Results on density, mean nearest-neighbour distance and density of states near the Fermi level for crystals that contain antimony

Calculations with Quantum ESPRESSO at the PBE level have now been completed for 9 crystals that contain antimony, and the table gives their density, mean nearest-neighbour distance and density of states near the Fermi level. The column of mean atomic masses follows from each formula and needs no calculation.

```
crystal,structure,density (g/cm³),mean nearest-neighbour distance (Å),mean atomic mass (u),DOS within 0.2 eV of the Fermi level (states/eV per atom)
Co6PbSb,P4/mmm,10.735,2.621,85.32,1.7
Nb6AlSb,Pm-3,8.110,2.656,88.27,1.4
Ta6AlSb,Pm-3,14.126,2.683,154.31,1.2
CaMnSb2,I4/mmm,5.556,2.955,84.63,0.6
GaBSbAs,P3m1,5.631,2.289,69.30,0.4
Ti4InSbC2,P-6m2,6.192,2.351,56.51,0.4
SrHfCu2Sb4,P4mm,7.790,2.888,110.03,0.4
CaSb2,P2_1/m,5.478,3.107,94.53,0.3
B3SbAsN,P3m1,5.205,1.885,40.52,0.1
```

Looking across the table, density of states near the Fermi level and density tend to rise together, although the trend is not strict. Against this trend, CaMnSb2 has a higher density of states near the Fermi level than Ti4InSbC2 (0.6 states/eV per atom and 0.4 states/eV per atom), but its density of 5.556 g/cm³ is lower than the 6.192 g/cm³ of Ti4InSbC2.